The bulk modulus and mean nearest-neighbour distance shown for these 10 crystals of space group P4mm are calculated values, obtained with PBEsol in VASP 6.6.1.

```
crystal	bulk modulus (GPa)	mean nearest-neighbour distance (Å)
Sr2HfTiO6	157.31	2.08
Mg2ZnCdO4	156.25	2.09
SrTaNO2	158.36	2.10
Ba2HfTiO6	157.20	2.14
SrMg2N2	77.37	2.15
CoNi3Pt2Si6	197.58	2.33
Li2Ag2TeSe	42.87	2.73
Na2Ag2TeSe	36.64	2.88
K2Ag2TeSe	28.10	3.00
CsSrBrCl2	18.97	3.00
```

Crystals with a higher bulk modulus tend to have a smaller mean nearest-neighbour distance. The rule does not hold for every pair. CoNi3Pt2Si6 has a higher bulk modulus than Mg2ZnCdO4 (197.58 GPa against 156.25 GPa), yet a larger mean nearest-neighbour distance (2.33 Å against 2.09 Å). Among the 3 crystals that contain selenium, the mean bulk modulus is 35.87 GPa, compared with 131.86 GPa among the others.

Calculations of this kind do not show whether all of these crystals can be made. Some of them exist only on paper.